Calculated Young's modulus, lattice parameter a and elastic constant C12 of crystals of the CsCl type

Below are the Young's modulus, lattice parameter a and elastic constant C12 of 13 crystals of the CsCl type. The values are results of PET-OMat-S calculations carried out with UPET 0.3.1.

```
crystal  Young's modulus (GPa)  a (Å)  C12 (GPa)
RuSi                     305.2  2.936     125.96
AlIr                     267.6  3.014     179.20
TiFe                     240.3  2.954     101.27
ZnIr                     222.6  3.035     169.08
HfCo                     160.7  3.158      98.17
NbW                      155.4  3.247     172.73
FeRh                     136.9  3.003     179.74
ScRu                     120.2  3.211      98.25
TaCu                      72.3  3.114     183.19
TaNb                      52.7  3.318     152.93
CeMg                      45.9  3.825      25.08
CdAg                      45.6  3.393      69.47
LiAg                      32.4  3.181      37.59
```

The Young's modulus ranges from 32.4 GPa for LiAg to 305.2 GPa for RuSi. For most crystals in the table, a higher Young's modulus corresponds to a smaller lattice parameter a. The trend is broken by NbW and TaCu. With 155.4 GPa, NbW has a higher Young's modulus than TaCu with 72.3 GPa, but the lattice parameter a of NbW (3.247 Å) is larger than that of TaCu (3.114 Å).